Calculated values of ionisation energy and mean nearest-neighbour distance for 9 films that contain carbon are given below. All runs used PBEsol in GPAW 26.7.0.

| crystal | crystal structure | film | ionisation energy (eV) | mean nearest-neighbour distance (Å) |
|---|---|---|---|---|
| Al3Ga10C2(0001) | – | 12 Å, Al at the surface | 3.55 | 2.151 |
| ZrHfC2(10-10) | R-3m | 3.8 Å | 3.63 | 2.164 |
| Al2CS(11-20) | R3m | 6.8 Å | 4.23 | 1.946 |
| VGaC2(11-20) | R3m | 6.6 Å | 4.39 | 1.875 |
| VAlC2(11-20) | R3m | 6.5 Å | 4.45 | 1.862 |
| Ge5C(11-20) | P3m1 | 7.5 Å | 4.53 | 2.216 |
| Si5Ge2C3(100) | C2 | 11.4 Å | 4.58 | 2.013 |
| SiC(100) | Ama2 | 8.6 Å | 5.04 | 1.726 |
| MgPbSeC(11-20) | R3m | 3.9 Å | 5.16 | 2.222 |

The mean nearest-neighbour distance and the ionisation energy did not follow each other in any clear way here. Averaged over the 3 crystals that contain aluminium, the ionisation energy was 4.08 eV, against 4.55 eV for the rest.